### Results for crystals of space group P4_2/mnm: density, minimum direct gap and volume per atom

Calculations with PBE in SIESTA were carried out for 7 crystals of space group P4_2/mnm, and the resulting density, minimum direct gap and volume per atom are collected below. Mean atomic masses are given for reference and were obtained from the formulae, not from the calculations. With PBE, volumes are usually found slightly larger than measured, so the densities are slightly too low.

```json
[
  {"crystal": "In3Ru", "density (g/cm³)": 7.915, "minimum direct gap (eV)": 0.63, "mean atomic mass (u)": 111.4, "volume per atom (Å³)": 23.367},
  {"crystal": "MnF2", "density (g/cm³)": 3.791, "minimum direct gap (eV)": 2.58, "mean atomic mass (u)": 31.0, "volume per atom (Å³)": 13.568},
  {"crystal": "ZrO2", "density (g/cm³)": 5.206, "minimum direct gap (eV)": 3.44, "mean atomic mass (u)": 41.1, "volume per atom (Å³)": 13.101},
  {"crystal": "ZnF2", "density (g/cm³)": 4.821, "minimum direct gap (eV)": 3.97, "mean atomic mass (u)": 34.5, "volume per atom (Å³)": 11.869},
  {"crystal": "Li2PtF6", "density (g/cm³)": 5.134, "minimum direct gap (eV)": 2.29, "mean atomic mass (u)": 35.9, "volume per atom (Å³)": 11.606},
  {"crystal": "TiO2", "density (g/cm³)": 4.142, "minimum direct gap (eV)": 1.78, "mean atomic mass (u)": 26.6, "volume per atom (Å³)": 10.672},
  {"crystal": "SiO2", "density (g/cm³)": 4.104, "minimum direct gap (eV)": 4.78, "mean atomic mass (u)": 20.0, "volume per atom (Å³)": 8.103}
]
```

The largest volume per atom in the table is found for In3Ru (23.367 Å³), the smallest for SiO2 (8.103 Å³). Crystals with a higher mean atomic mass tend to have a larger volume per atom as well, though not without exceptions.

An exception is seen for Li2PtF6 and MnF2: Li2PtF6 has the higher mean atomic mass of the two (35.9 u against 31.0 u), yet its volume per atom is smaller (11.606 Å³ against 13.568 Å³). Averaged over the 3 crystals that contain oxygen, the volume per atom is 10.625 Å³. For the remaining crystals the average is 15.102 Å³.